## Crystals of three elements: calculated effective hole mass and band gap

The table below gives the effective hole mass and band gap for 8 crystals of three elements. All values were obtained from LDA calculations carried out in FLEUR MaX-R8.1. The crystal structures used in these calculations had been relaxed beforehand with PBE+D3(BJ). Band gaps calculated with LDA are usually smaller than measured ones.

| crystal | hole mass (mₑ) | band gap (eV) |
|---|---|---|
| BiSbBr6 (C2) | 2.099 | 2.163 |
| LaAsI6 (R3) | 1.808 | 2.360 |
| BiBrO (P4/nmm) | 1.022 | 2.044 |
| Pt2SnS6 (P-31m) | 0.716 | 0.805 |
| Ge2CO2 (I-4m2) | 0.651 | 1.314 |
| Hf3PtS8 (P2/m) | 0.566 | 0.755 |
| CdHgI4 (P-4m2) | 0.498 | 1.242 |
| InSbSe3 (R3m) | 0.346 | 0.307 |

The effective hole mass ranges from 0.346 mₑ for InSbSe3 to 2.099 mₑ for BiSbBr6. In general, the effective hole mass increases with the band gap, so that a larger band gap mostly goes along with a larger effective hole mass. For LaAsI6 and BiSbBr6 the trend is reversed: LaAsI6 has the larger band gap of the two (2.360 eV against 2.163 eV), while its effective hole mass is smaller (1.808 mₑ against 2.099 mₑ).